Results for crystals that contain hafnium: band gaps

This table holds calculated values of band gaps for 10 crystals that contain hafnium. The calculations used G0W0@PBE and were run in VASP. The crystal structures had been relaxed with PBE before these calculations. The mean atomic mass listed here is derived from the formula rather than calculated.

| crystal | structure | mean atomic mass (u) | band gap (eV) |
|---|---|---|---|
| ZrHfTiSiO8 | I-4m2 | 39 | 5.9 |
| BaHf2PbO6 | P4/mmm | 80 | 4.0 |
| Hf3TiO8 | P-4m2 | 59 | 3.9 |
| HfSi3O8 | P2/m | 33 | 3.9 |
| BaSrHfTiO6 | Pmmm | 55 | 3.8 |
| HfTiPb2O6 | R3m | 74 | 3.8 |
| HfTiO4 | P-42_1m | 48 | 3.8 |
| ZrHfSiO6 | P3m1 | 44 | 3.7 |
| ZrHfPb2O6 | P4/mmm | 78 | 2.6 |
| HfSi5C6 | P3m1 | 33 | 1.7 |

At the top of the band gap range stands ZrHfTiSiO8 with 5.9 eV. At the bottom stands HfSi5C6 with 1.7 eV. Sorting the crystals by mean atomic mass gives no recognizable pattern in the band gap.